## Distance to the site's neighbours and change in volume per atom across niobium-doped crystals that contain vanadium

For 9 niobium-doped crystals that contain vanadium, we calculated the distance to the site's neighbours and change in volume per atom with r2SCAN in VASP, and the results are gathered in the table below.

\begin{tabular}{lrrrr}
\hline
crystal & crystal structure & defect & mean distance to neighbours (Å) & change in volume (\%) \\
\hline
Mg2VO4 & spinel & Nb-doped, cell of 28 atoms & 1.8640 & 2.2 \\
VC & rock salt & Nb-doped, cell of 32 atoms & 2.1406 & 1.9 \\
V2AlC & P6\_3/mmc & Nb-doped, cell of 32 atoms & 2.1226 & 1.6 \\
BiVO4 & I4\_1/amd & Nb-doped, cell of 36 atoms & 1.8403 & 1.6 \\
YVO4 & I4\_1/amd & Nb-doped, cell of 36 atoms & 1.8345 & 1.6 \\
VWN2 & Imm2 & Nb-doped, cell of 32 atoms & 2.1787 & 1.5 \\
VRu & CsCl type & Nb-doped, cell of 32 atoms & 2.7048 & 1.3 \\
TaV2 & cubic Laves & Nb-doped, cell of 24 atoms & 2.9891 & 0.1 \\
ZrV2 & cubic Laves & Nb-doped, cell of 24 atoms & 3.0224 & -1.0 \\
\hline
\end{tabular}

Crystals with a larger change in volume per atom mostly have a smaller distance to the site's neighbours, although this is a tendency rather than a strict rule. Not every pair follows this. Although Nb-doped Mg2VO4 has a larger change in volume per atom than Nb-doped YVO4 (2.2 % against 1.6 %), its distance to the site's neighbours is larger (1.8640 Å against 1.8345 Å). For the distance to the site's neighbours, the two extremes are Nb-doped ZrV2, at 3.0224 Å, and Nb-doped YVO4, at 1.8345 Å. If we separate out the 3 crystals that contain oxygen, their distance to the site's neighbours averages 1.8463 Å. For the rest, the average is 2.5264 Å.